Results for crystals of two elements: density of states near the Fermi level and maximum atomic spin moment

For 12 crystals of two elements, the density of states near the Fermi level and maximum atomic spin moment were calculated with r2SCAN, using VASP. The values are collected below. The column for mean atomic mass is taken from the formula alone.

| crystal | structure | mean atomic mass (u) | DOS within 0.2 eV of the Fermi level (states/eV per atom) | max. spin moment of an atom (μB) |
|---|---|---|---|---|
| NiO | zinc blende | 37 | 0.73 | 1.60 |
| Al3Fe2 | I4/mmm | 39 | 0.85 | 0.03 |
| Co4N | Pm-3m | 50 | 0.97 | 2.08 |
| ScFe5 | P6/mmm | 54 | 0.76 | 2.61 |
| Ti2Cu3 | I4/mmm | 57 | 0.54 | 0.48 |
| Co7Ni | Pmm2 | 59 | 0.78 | 1.84 |
| CrGe | P6_3/mmc | 62 | 0.65 | 2.69 |
| MnZn3 | Cu3Au type | 63 | 0.47 | 3.57 |
| CoGe | CsCl type | 66 | 0.26 | 0.98 |
| CoRh2 | fluorite | 88 | 1.01 | 2.29 |
| HoP | rock salt | 98 | 0.07 | 3.88 |
| Mn4Pt5 | I4/mmm | 133 | 0.37 | 4.07 |

In most cases a crystal whose maximum atomic spin moment is larger than another's also has a mean atomic mass that is higher. Compare ScFe5 and CoGe: the maximum atomic spin moment is 2.61 μB for ScFe5 and 0.98 μB for CoGe, while the mean atomic mass is 54 u and 66 u. So here the larger maximum atomic spin moment goes with the lower mean atomic mass. The largest maximum atomic spin moment in the set belongs to Mn4Pt5 at 4.07 μB, the smallest to Al3Fe2 at 0.03 μB.